### Formation energy, density of states near the Fermi level and mean nearest-neighbour distance of crystals that contain germanium

The table below collects the formation energy, density of states near the Fermi level and mean nearest-neighbour distance for 10 crystals that contain germanium, computed with PBEsol in the unnamed code. As for the mean atomic mass, that's read straight off the formula rather than computed.

| crystal | mean atomic mass (u) | formation energy (eV/atom) | DOS within 0.2 eV of the Fermi level (states/eV per atom) | mean nearest-neighbour distance (Å) |
|---|---|---|---|---|
| GeSnPb3C3 (P3m1) | 106.12 | 1.17 | 0.2 | 2.3056 |
| Pd6Si2Ge (P-6) | 85.26 | -0.72 | 0.2 | 2.4723 |
| NiPdSiGe (P2_1) | 66.46 | -0.38 | 0.3 | 2.3640 |
| Pt2SiGe (P2_1) | 122.72 | -0.46 | 0.3 | 2.4319 |
| LaGaGe (I4_1md) | 93.75 | -0.79 | 0.3 | 2.6976 |
| HfTi3Si3Ge (Pm) | 59.87 | -0.80 | 0.4 | 2.5015 |
| PdSiGe (P4/nmm) | 69.05 | 0.00 | 0.5 | 2.5343 |
| Ti4Si3Ge (P2/m) | 43.54 | -0.60 | 0.5 | 2.5988 |
| CaNiGe (P4/nmm) | 57.13 | -0.58 | 0.7 | 2.5807 |
| CaGeCO (P3m1) | 35.18 | 0.01 | 0.9 | 2.0415 |

There's a trend here: go to a larger mean nearest-neighbour distance and the formation energy tends to be lower. One exception is Ti4Si3Ge against HfTi3Si3Ge: Ti4Si3Ge has the larger mean nearest-neighbour distance (2.5988 Å against 2.5015 Å), yet its formation energy is higher, -0.60 eV/atom against -0.80 eV/atom. Of all the crystals here, LaGaGe gives the largest mean nearest-neighbour distance, 2.6976 Å, and CaGeCO the smallest mean nearest-neighbour distance, 2.0415 Å.